### Survey of density of states near the Fermi level, Fermi velocity, degree of spin polarisation near the Fermi level and maximum atomic spin moment across crystals of three elements

For 9 crystals of three elements, the density of states near the Fermi level, Fermi velocity, degree of spin polarisation near the Fermi level and maximum atomic spin moment were calculated with PBEsol using VASP, and the results are collected in the table below. Note on method: the structures were relaxed with PBE ahead of, and independently of, the calculations reported here.

```
crystal     structure  DOS within 0.2 eV of the Fermi level (states/eV per atom)  mean Fermi velocity (×10⁵ m/s)  degree of spin polarisation (%)  max. spin moment of an atom (μB)
MnNiAs   half-Heusler                                                      0.277                           6.430                             99.4                             3.591
MnAl2Cu        P4/mmm                                                      0.404                           4.460                              1.9                             2.228
MnNi2Ge       Heusler                                                      0.673                           4.029                             23.8                             3.421
Fe2CoAg          Pmmm                                                      0.775                           2.987                             58.9                             2.693
ZrCrRu2        P4/mmm                                                      1.104                           2.302                             73.8                             2.227
ZrVN2            Pmm2                                                      0.749                           2.248                              6.5                             0.131
TiAl2Rh        I4/mmm                                                      0.893                           2.197                             77.6                             0.870
MnCo2Ni          Pmm2                                                      1.530                           1.794                             16.9                             2.254
AlCoNi   half-Heusler                                                      1.572                           1.638                             65.9                             0.708
```

- The largest maximum atomic spin moment in the table belongs to MnNiAs (3.591 μB). The smallest maximum atomic spin moment belongs to ZrVN2 (0.131 μB).
- As a rule, though not without exceptions, the crystals with a larger maximum atomic spin moment are also those with a higher Fermi velocity.
- One departure from the trend involves Fe2CoAg and MnAl2Cu. The maximum atomic spin moment is 2.693 μB for Fe2CoAg and 2.228 μB for MnAl2Cu, whereas the Fermi velocity is 2.987 ×10⁵ m/s and 4.460 ×10⁵ m/s respectively, so the Fermi velocity of Fe2CoAg is lower despite its larger maximum atomic spin moment.
- The comparison of MnCo2Ni with ZrCrRu2 gives a further counter-example. The maximum atomic spin moment of MnCo2Ni is larger (2.254 μB versus 2.227 μB), yet its Fermi velocity is lower, at 1.794 ×10⁵ m/s as opposed to 2.302 ×10⁵ m/s.
- A mean maximum atomic spin moment of 2.873 μB is found for the 4 crystals that contain manganese, and one of 1.326 μB for those that do not.
- Comparing MnAl2Cu with MnCo2Ni shows that similar maximum atomic spin moments (2.228 μB, 2.254 μB) can coexist with quite different Fermi velocities (4.460 ×10⁵ m/s, 1.794 ×10⁵ m/s).